Volume per atom and elastic constant C44 for a set of crystals that contain phosphorus

I ran PBEsol calculations in the unnamed code for 9 crystals that contain phosphorus, and the table below gives the volume per atom and elastic constant C44 that came out of them. Calculations of this kind don't show whether all of these crystals can actually be made, and some of them exist only on paper.

```
crystal	structure	volume per atom (Å³)	C44 (GPa)
B4PN3	P-43m	7.27	305.97
Ta2AsP	P-6m2	16.22	205.00
In4AsP3	P3m1	26.04	24.83
BeAl2SiP4	I-42m	18.47	68.89
InBPN	R3m	13.73	52.28
Ga3CuP2S2	P-4m2	19.20	56.35
Nb2P3	P-6m2	16.39	102.29
SrLiP	P-62m	21.71	42.64
CsRe2P2	I4/mmm	21.83	31.40
```

The highest elastic constant C44 belongs to B4PN3 and the lowest elastic constant C44 belongs to In4AsP3, with values of 305.97 GPa and 24.83 GPa. The volume per atom and the elastic constant C44 broadly run against each other here, so that a larger volume per atom usually comes with a lower elastic constant C44. An example that does not follow the pattern is BeAl2SiP4, whose volume per atom of 18.47 Å³ exceeds the 13.73 Å³ of InBPN, while the elastic constant C44 of BeAl2SiP4 (68.89 GPa) is higher than that of InBPN (52.28 GPa).